This table holds calculated density, minimum direct gap and mean nearest-neighbour distance for 14 crystals that contain germanium. The method is MS2, the program GPAW.

```
crystal          structure  density (g/cm³)  minimum direct gap (eV)  mean nearest-neighbour distance (Å)
Ge3N4                Fd-3m            6.513                      2.4                               1.9286
GeC                 P6_3mc            5.854                      3.5                               1.9819
SrGeO3    cubic perovskite            6.214                      1.0                               2.0671
GeF2              fluorite            4.583                      4.2                               2.3523
Si5Ge                 P3m1            2.876                      2.0                               2.3592
Si3Ge                P-4m2            3.144                      1.1                               2.3695
GeSe2               P3_121            4.721                      1.6                               2.3810
SiGe                  Pmna            3.914                      0.9                               2.3812
SiGe5                 P3m1            4.849                      0.8                               2.4281
Si2GeSn              P-4m2            4.259                      0.7                               2.4733
NbRhGe        half-Heusler            8.600                      1.2                               2.5628
HfMnIrGe             F-43m           14.300                      0.4                               2.6586
Ge4TeSe3               R3m            5.860                      0.2                               2.6702
ScAuGe        half-Heusler            8.702                      0.8                               2.6913
```

The mean nearest-neighbour distance is largest for ScAuGe and smallest for Ge3N4, at 2.6913 Å and 1.9286 Å. Mean nearest-neighbour distance and minimum direct gap tend to move in opposite directions, a larger mean nearest-neighbour distance mostly paired with a smaller minimum direct gap. Exceptions exist. For GeSe2, the mean nearest-neighbour distance is 2.3810 Å and the minimum direct gap 1.6 eV, for SrGeO3 they are 2.0671 Å and 1.0 eV, so the mean nearest-neighbour distance of GeSe2 is larger while its minimum direct gap is larger. For GeF2, mean nearest-neighbour distance 2.3523 Å and minimum direct gap 4.2 eV, for Si5Ge, 2.3592 Å and 2.0 eV: close in mean nearest-neighbour distance, clearly apart in minimum direct gap.